### Minimum optical phonon frequency, maximum zone-centre phonon frequency without LO shift and lattice parameter c in crystals of the WC type

Calculations with PBEsol in VASP 6.6.1 gave the minimum optical phonon frequency, maximum zone-centre phonon frequency without LO shift and lattice parameter c of 11 crystals of the WC type. The table shows the results.

| crystal | min. optical phonon at Γ (cm⁻¹) | max. phonon at Γ, no LO shift (cm⁻¹) | c (Å) |
|---|---|---|---|
| WB | 432.5 | 627 | 3.00 |
| MnFe | 213.3 | 275 | 3.88 |
| MgRu | 157.0 | 329 | 4.40 |
| NbAl | 176.8 | 340 | 4.61 |
| TaAs | 248.2 | 250 | 3.46 |
| ZrHf | 80.0 | 135 | 5.06 |
| AgRu | 90.3 | 216 | 4.73 |
| TiC | 238.8 | 427 | 2.68 |
| AlRu | 233.3 | 395 | 3.88 |
| ZnGa | 41.5 | 135 | 5.04 |
| RuSi | 272.5 | 401 | 3.60 |

The maximum zone-centre phonon frequency without LO shift and the minimum optical phonon frequency tend to rise together. A higher maximum zone-centre phonon frequency without LO shift usually goes with a higher minimum optical phonon frequency. An exception is NbAl. Its maximum zone-centre phonon frequency without LO shift of 340 cm⁻¹ is higher than the 250 cm⁻¹ of TaAs. Its minimum optical phonon frequency of 176.8 cm⁻¹ is lower than the 248.2 cm⁻¹ of TaAs.